I calculated the density of states near the Fermi level, maximum atomic spin moment and Fermi velocity of 6 crystals that contain nickel with rMS-RPBEl in VASP. The results are in the table. These values rest on structures relaxed with PBEsol. The mean atomic mass in the table is not a calculated result. It follows from the formula.

```
crystal,structure,DOS within 0.2 eV of the Fermi level (states/eV per atom),max. spin moment of an atom (μB),mean atomic mass (u),mean Fermi velocity (×10⁵ m/s)
MnAlNiRh,Pmmm,0.3,3.7,60.9,4.97
FeCoNiPt,Pmmm,0.4,3.0,92.1,4.84
Co2NiRh,Pmm2,0.7,2.0,69.9,3.51
MnAlNiAu,Pmmm,0.6,3.5,84.4,3.85
Ni2Pd,CdI2 type,1.2,0.8,74.6,3.12
MnAlNiIr,Pmmm,0.4,3.6,83.2,4.73
```

The maximum atomic spin moment ranges from 0.8 μB for Ni2Pd to 3.7 μB for MnAlNiRh. In most cases, the crystal with the larger maximum atomic spin moment has the lower density of states near the Fermi level.

An exception is MnAlNiAu: its maximum atomic spin moment is larger than that of FeCoNiPt (3.5 μB against 3.0 μB), yet its density of states near the Fermi level is higher (0.6 states/eV per atom against 0.4 states/eV per atom). Averaged over the 3 crystals that contain manganese, the maximum atomic spin moment is 3.6 μB, against 1.9 μB for the rest.